### Crystals of space group I-4m2: calculated band gaps

For 8 crystals of space group I-4m2, the band gaps were calculated with G0W0@PBEsol, using VASP. The results are given in the following table. Structural relaxation had been carried out separately, with PBEsol, prior to these calculations. Values of the mean atomic mass were taken from the chemical formula and did not come from the calculations.

| crystal | band gap (eV) | mean atomic mass (u) |
|---|---|---|
| GaB2PN2 | 1.774 | 25.1 |
| Al2GaN3 | 4.589 | 27.6 |
| AlGa2As2P | 1.918 | 57.9 |
| AlIn2P3 | 1.989 | 58.3 |
| Si2Ge3Sn | 0.622 | 65.5 |
| AlIn2As2P | 1.289 | 72.9 |
| AlIn2As3 | 0.949 | 80.2 |
| AlIn2Sb3 | 0.766 | 103.7 |

Crystals with a higher mean atomic mass generally had a smaller band gap. An exception to this tendency was AlIn2P3: its mean atomic mass was higher than that of GaB2PN2 (58.3 u against 25.1 u), yet its band gap was larger (1.989 eV against 1.774 eV). For the rest of the table the mean band gap was 1.123 eV, whereas for the 3 crystals that contain gallium it was 2.760 eV.